I calculated the band gaps of 21 crystals of four elements with revPBE in GPAW. The results are in the table. Before these calculations, the structures were relaxed with r2SCAN, a different method. Unlike the other columns, the mean atomic mass follows directly from the formula.

<table>
<tr><th>crystal</th><th>structure</th><th>band gap (eV)</th><th>mean atomic mass (u)</th></tr>
<tr><td>PdPtSiGe</td><td>Pc</td><td>0.00</td><td>100.6</td></tr>
<tr><td>Zr3Ta3Mo2Si4</td><td>Amm2</td><td>0.00</td><td>93.4</td></tr>
<tr><td>In5PS4Cl2</td><td>Amm2</td><td>1.05</td><td>67.0</td></tr>
<tr><td>Ti2SnPb3O9</td><td>Cm</td><td>2.37</td><td>65.3</td></tr>
<tr><td>ScTaN2O</td><td>Cmmm</td><td>1.52</td><td>54.0</td></tr>
<tr><td>MgZnCd2Se4</td><td>Amm2</td><td>1.17</td><td>78.8</td></tr>
<tr><td>In3Ag3SnSb</td><td>Pm</td><td>0.00</td><td>113.6</td></tr>
<tr><td>AlGaIn2As4</td><td>Cm</td><td>0.35</td><td>78.3</td></tr>
<tr><td>HfTaWC3</td><td>I4mm</td><td>0.00</td><td>96.6</td></tr>
<tr><td>NbPtIrMo5</td><td>Pmm2</td><td>0.00</td><td>120.0</td></tr>
<tr><td>PdPtSiGe</td><td>Pmc2_1</td><td>0.00</td><td>100.6</td></tr>
<tr><td>PdPt3Si2Ge2</td><td>Pm</td><td>0.00</td><td>111.6</td></tr>
<tr><td>ScHf2TaO8</td><td>I-4</td><td>3.82</td><td>59.2</td></tr>
<tr><td>Ba3HfSn2O9</td><td>Cmmm</td><td>2.26</td><td>64.8</td></tr>
<tr><td>BaHf2PbO6</td><td>Pmm2</td><td>3.62</td><td>79.8</td></tr>
<tr><td>Cd4P6ICl</td><td>C2</td><td>1.19</td><td>66.5</td></tr>
<tr><td>Cs2YAgBr6</td><td>Fm-3m</td><td>3.33</td><td>94.2</td></tr>
<tr><td>CaGaGeH</td><td>P3m1</td><td>0.47</td><td>45.9</td></tr>
<tr><td>BaSrHf2O6</td><td>Fm-3m</td><td>3.75</td><td>67.8</td></tr>
<tr><td>Ta2Mo2CN</td><td>P2/m</td><td>0.00</td><td>96.6</td></tr>
<tr><td>Y2PTe2S</td><td>P-3m1</td><td>0.00</td><td>82.7</td></tr>
</table>

In most cases, the crystal with the higher mean atomic mass has the smaller band gap. Not every pair follows the tendency. BaHf2PbO6 has a higher mean atomic mass than CaGaGeH (79.8 u against 45.9 u), yet its band gap of 3.62 eV is larger than the 0.47 eV of CaGaGeH.

Cs2YAgBr6 is another exception. Its mean atomic mass is higher than that of In5PS4Cl2 (94.2 u against 67.0 u), yet its band gap is larger (3.33 eV against 1.05 eV). For AlGaIn2As4 and BaHf2PbO6, the mean atomic mass hardly differs (78.3 u, 79.8 u), while the band gap does (0.35 eV, 3.62 eV).